## Survey of density and mean nearest-neighbour distance across crystals that contain chlorine

This table gives the density and mean nearest-neighbour distance of 18 crystals that contain chlorine. The values are results of calculations with SevenNet-0+D3(BJ) in SevenNet. Unlike the other columns, the mean atomic mass requires no calculation. The formula determines it.

| crystal | density (g/cm³) | mean nearest-neighbour distance (Å) | mean atomic mass (u) |
|---|---|---|---|
| TiCl4 (P2/c) | 2.595 | 2.261 | 37.9 |
| ZnCl2 (P4_2/nmc) | 3.107 | 2.292 | 45.4 |
| CuAgCl2 (P-4m2) | 4.544 | 2.381 | 60.6 |
| ZrHfCl8 (P-1) | 3.436 | 2.397 | 55.3 |
| ZrCl4 (P2/c) | 2.874 | 2.410 | 46.6 |
| MgZnCl4 (C2/m) | 2.921 | 2.468 | 38.6 |
| LiCl (rock salt) | 2.183 | 2.526 | 21.2 |
| Cd2PCl (P3m1) | 4.304 | 2.537 | 72.8 |
| Bi2BrClO2 (P2_1/m) | 7.951 | 2.585 | 94.2 |
| BaLiCl3 (cubic perovskite) | 3.622 | 2.632 | 50.1 |
| AuBiCl4 (Cmmm) | 5.211 | 2.656 | 91.3 |
| Ca2CdSnCl8 (P4mm) | 3.070 | 2.701 | 49.6 |
| CsGeCl3 (R3m) | 3.415 | 2.707 | 62.4 |
| Cs2AlInBrCl5 (I4mm) | 3.501 | 2.719 | 66.5 |
| NaCl (rock salt) | 2.234 | 2.790 | 29.2 |
| CsRbSn2Cl6 (P4/mmm) | 3.265 | 2.985 | 66.8 |
| K2BrCl (R-3m) | 2.446 | 3.180 | 48.4 |
| RbCl (CsCl type) | 3.308 | 3.403 | 60.5 |

The mean atomic mass and the density tend to rise together. Where the mean atomic mass is higher, the density is mostly higher too. Not every pair follows this. CsRbSn2Cl6 has a mean atomic mass of 66.8 u, and BaLiCl3 one of 50.1 u. The density of CsRbSn2Cl6 is lower, however, at 3.265 g/cm³ compared with 3.622 g/cm³. Why is CsRbSn2Cl6 less dense than BaLiCl3, when its atoms are heavier? The answer lies in the volume per atom, 34.00 Å³ for CsRbSn2Cl6 and 22.98 Å³ for BaLiCl3. Density is mean atomic mass divided by this volume. Another exception appears when K2BrCl is compared with MgZnCl4. K2BrCl has a higher mean atomic mass (48.4 u against 38.6 u). Its density is still lower (2.446 g/cm³ against 2.921 g/cm³). The atoms of K2BrCl are heavier than those of MgZnCl4. Even so, K2BrCl is less dense. Each atom takes up more room, with 32.85 Å³ against 21.93 Å³. This fully accounts for the difference.